# Crystals of space group I4/m: computed density and volume per atom

For 8 crystals of space group I4/m, the density and volume per atom given here come from PBE calculations run in SIESTA. The mean atomic mass is not a calculated result but follows from the formula.

```
crystal	density (g/cm³)	volume per atom (Å³)	mean atomic mass (u)
TiSnPb2O6	8.4	13.346	67.70
ZrTiPb2O6	8.0	13.456	64.95
Zr4HfS10	4.7	20.561	57.60
Sr2NiIrO6	7.0	12.435	52.21
Nb4C5	6.5	12.231	47.96
Sr2ZrRuO6	5.8	13.354	46.35
Co4NiSi10	4.9	13.026	38.35
Na4RhO4	3.4	13.962	28.76
```

The density of TiSnPb2O6, 8.4 g/cm³, is the highest density listed, while that of Na4RhO4, 3.4 g/cm³, is the lowest density. A higher mean atomic mass generally goes with a higher density across these crystals. Zr4HfS10 and Nb4C5 go against this tendency: Zr4HfS10 has the higher mean atomic mass (57.60 u against 47.96 u), yet its density is lower (4.7 g/cm³ against 6.5 g/cm³). Density equals mean atomic mass over volume per atom. The atoms of Zr4HfS10 are heavier than those of Nb4C5, but they occupy more room (20.561 Å³ against 12.231 Å³), so Zr4HfS10 is the less dense crystal.